**Crystals of two elements: maximum atomic spin moment and degree of spin polarisation near the Fermi level**

The table below lists the calculated maximum atomic spin moment and degree of spin polarisation near the Fermi level of 6 crystals of two elements, obtained with PBE in Quantum ESPRESSO 7.5. Unlike the other columns, the mean atomic mass comes from the chemical formula, not from the calculations.

```
crystal         max. spin moment of an atom (μB)  degree of spin polarisation (%)  mean atomic mass (u)
In2Co3 (R-3m)                              1.407                            63.66                 81.29
Ni7Pt (Fm-3m)                              0.800                            78.70                 75.74
Co3Pd (P-6m2)                              1.893                            70.92                 70.80
MnNi4 (I4/mmm)                             3.112                            59.49                 57.94
FeNi (P4mm)                                2.698                            53.09                 57.27
Fe4Co (Fmmm)                               2.577                             3.79                 56.46
```

The maximum atomic spin moment ranges from 0.800 μB for Ni7Pt up to 3.112 μB for MnNi4. If the rows are compared pairwise, the one with the larger maximum atomic spin moment usually has the lower degree of spin polarisation near the Fermi level. Against the tendency, MnNi4 combines a larger maximum atomic spin moment than Fe4Co (3.112 μB against 2.577 μB) with a degree of spin polarisation near the Fermi level that is higher (59.49 % against 3.79 %).